The rows hold 7 crystals of three elements. Their volume per atom and maximum atomic spin moment are calculated values, obtained with PBE+U in VASP. The mean atomic mass is not a calculated result. It follows from the formula.

```
crystal            volume per atom (Å³)  mean atomic mass (u)  max. spin moment of an atom (μB)
EuVSi3 (P6_3/mmc)                  17.8                 57.43                               6.6
KCr4O8 (I4/m)                      11.4                 28.85                               2.6
Mg2V3O8 (P31c)                     11.1                 25.34                               1.0
Mn2Ag6O7 (P2/c)                    15.0                 57.94                               3.5
K3Co2O4 (Cmcm)                     16.9                 33.24                               1.7
CaEu4O5 (I4/m)                     16.6                 72.79                               6.7
Li5Mn7O12 (C2)                      9.8                 25.47                               4.5
```

Crystals with a higher mean atomic mass tend to have a larger maximum atomic spin moment. Compare K3Co2O4 with Li5Mn7O12. The mean atomic mass is 33.24 u for K3Co2O4 and 25.47 u for Li5Mn7O12. The maximum atomic spin moment is 1.7 μB and 4.5 μB. So K3Co2O4 has the higher mean atomic mass and yet the smaller maximum atomic spin moment. Mg2V3O8 and Li5Mn7O12 have nearly the same mean atomic mass, 25.34 u and 25.47 u. Their maximum atomic spin moment differs clearly, 1.0 μB against 4.5 μB. CaEu4O5 has the largest maximum atomic spin moment in the table, 6.7 μB. Mg2V3O8 has the smallest maximum atomic spin moment, 1.0 μB.